Listed here are the outward shift of the neighbours, defect formation energy and maximum shift of a host atom of 8 titanium vacancies. All values were obtained from PET-OMat-S calculations run in UPET 0.3.1.

```
crystal	crystal structure	defect	mean outward shift of neighbours (Å)	defect formation energy (eV)	max. shift of a host atom (Å)
TiCdAsP	R3m	Ti vacancy, +1% biaxial strain in the (0001) plane, cell of 31 atoms	-0.643	2.0	2.021
Ti3Al8Mo	Amm2	Ti vacancy (site 3 of 3), cell of 35 atoms	-0.040	1.5	0.086
Ti3Se4	P6_3/m	Ti vacancy, cell of 27 atoms	-0.020	2.3	0.083
TiMoC2	R-3m	Ti vacancy, cell of 27 atoms	0.014	4.9	0.117
Ti4Pt4SiGe3	Amm2	Ti vacancy (site 2 of 3), cell of 23 atoms	0.014	3.7	0.031
TiTaNb2C4	P2/m	Ti vacancy, cell of 31 atoms	0.044	5.3	0.073
Ti2CO	R-3m	Ti vacancy, cell of 27 atoms	0.085	3.4	0.126
BaSrTi2O6	R3m	Ti vacancy (site 2 of 2), cell of 29 atoms	0.233	13.6	0.476
```

Of all entries, the Ti vacancy in BaSrTi2O6 has the highest defect formation energy, at 13.6 eV, while the Ti vacancy in Ti3Al8Mo has the lowest defect formation energy, at 1.5 eV. Where a crystal has a larger outward shift of the neighbours than another, its defect formation energy is in most cases higher as well. An exception is found for the Ti vacancy in Ti2CO and the Ti vacancy in TiMoC2: the Ti vacancy in Ti2CO has the larger outward shift of the neighbours of the two (0.085 Å against 0.014 Å), yet its defect formation energy is lower (3.4 eV against 4.9 eV).

The energies given are for neutral defects, where atoms are exchanged with the pure elements.